This table collects calculated band gap, density and density of states near the Fermi level for 9 crystals that contain sulfur, obtained with HSE06 in the unnamed code. The mean atomic mass requires no calculation beyond the formula itself.

| crystal | structure | mean atomic mass (u) | band gap (eV) | density (g/cm³) | DOS within 0.2 eV of the Fermi level (states/eV per atom) |
|---|---|---|---|---|---|
| Hf2S | P6_3/mmc | 129.7 | 0.00 | 11.110 | 0.320 |
| Pt4GeS5 | R-3m | 101.3 | 0.00 | 10.528 | 0.400 |
| Lu3Sb2S | P-3m1 | 133.4 | 0.00 | 8.794 | 0.237 |
| NbS | WC type | 62.5 | 0.00 | 6.801 | 0.513 |
| Sc3Sb2S | P-3m1 | 68.4 | 0.00 | 5.062 | 0.273 |
| AlWS4 | Cmmm | 56.5 | 0.00 | 4.962 | 0.437 |
| FeCu3Se2S2 | Cmm2 | 58.6 | 0.00 | 4.677 | 0.293 |
| TiS | NiAs type | 40.0 | 0.00 | 4.605 | 0.350 |
| Ti2S | P6_3/mmc | 42.6 | 0.00 | 4.503 | 0.419 |

The highest density in the table belongs to Hf2S (11.110 g/cm³), the lowest to Ti2S (4.503 g/cm³). Where the mean atomic mass is higher, the density is usually higher too. The tendency does not hold for Lu3Sb2S and Hf2S. With 133.4 u against 129.7 u, Lu3Sb2S leads in mean atomic mass, while its density of 8.794 g/cm³ is lower than the 11.110 g/cm³ of Hf2S. Although Lu3Sb2S has heavier atoms than Hf2S, its density is lower. Its volume per atom of 25.2 Å³, compared with 19.4 Å³ for Hf2S, accounts for this, as density equals mean atomic mass over volume per atom.